### Crystals that contain hafnium, calculated Poisson's ratio, elastic constant C44 and volume per atom

13 crystals that contain hafnium. Columns: Poisson's ratio, elastic constant C44 and volume per atom. Values calculated with PET-OMat-S, run in UPET 0.3.1.

```
crystal     structure  Poisson's ratio  C44 (GPa)  volume per atom (Å³)
HfTaSi2          R-3m            0.363        107                  18.0
HfMo2CN2         P3m1            0.359         60                  10.8
HfTiGe2        P4/mmm            0.357         13                  18.9
HfNiSi2        P4/mmm            0.322         60                  14.3
HfTiCrN3         I4mm            0.273         89                  10.2
Hf3Fe8W          P3m1            0.269         62                  13.4
Hf2Nb2AlN5     I4/mmm            0.269        119                  10.9
Hf2ZnC       P6_3/mmc            0.257         51                  16.5
HfCrN2         P4/mmm            0.255         93                  10.6
Hf5P4C           I4/m            0.252         58                  16.9
Hf4GaN3      P6_3/mmc            0.242        132                  13.6
Zr4HfC2N3        R-3m            0.236        158                  12.4
HfSe2           I-42d            0.209          6                  35.3
```

Range of Poisson's ratio: from 0.209 for HfSe2 to 0.363 for HfTaSi2. Poisson's ratio versus elastic constant C44: no discernible pattern.